The mean nearest-neighbour distance, formation energy and density of 15 crystals of three elements were calculated with PBE in the unnamed plane-wave code and are tabulated below.

| crystal | structure | mean nearest-neighbour distance (Å) | formation energy (eV/atom) | density (g/cm³) |
|---|---|---|---|---|
| SnSO | Pna2_1 | 2.1954 | -0.72 | 5.019 |
| Li4MgBi3 | I4/mmm | 3.1629 | -0.33 | 6.085 |
| MgHg5S6 | Cm | 2.5525 | -0.36 | 6.433 |
| Ta4AsP3 | C2 | 2.5418 | -0.84 | 11.353 |
| HfTi3O8 | P-4m2 | 1.9373 | -3.00 | 5.938 |
| Ga2Si3Ge | F222 | 2.5509 | 0.23 | 4.745 |
| In2Te2S | Cm | 2.6612 | -0.36 | 4.943 |
| Cd5Se4S | Imm2 | 2.6366 | -0.63 | 5.220 |
| CoNiW2 | Pmmm | 2.6463 | 0.04 | 15.179 |
| GdCuAs2 | P4/nmm | 2.6947 | -0.84 | 7.991 |
| Ti2SeS | Imm2 | 2.5278 | -1.29 | 5.341 |
| Na3VO4 | I-42m | 1.9546 | -2.15 | 2.490 |
| Li2PdO2 | C2/m | 1.9974 | -1.14 | 4.789 |
| Nb3WSi8 | Immm | 2.6667 | -0.43 | 6.553 |
| Ni6Si2B | P-62m | 2.2362 | -0.48 | 7.482 |

Mean nearest-neighbour distance and formation energy tend to rise together, a larger mean nearest-neighbour distance mostly going with a higher formation energy. Although the mean nearest-neighbour distance of GdCuAs2 is larger than that of Ga2Si3Ge (2.6947 Å against 2.5509 Å), its formation energy is lower (-0.84 eV/atom against 0.23 eV/atom). Li4MgBi3 has the largest mean nearest-neighbour distance in the table, at 3.1629 Å, and HfTi3O8 the smallest, at 1.9373 Å. As a rule, PBE slightly overestimates volumes and thus slightly underestimates densities.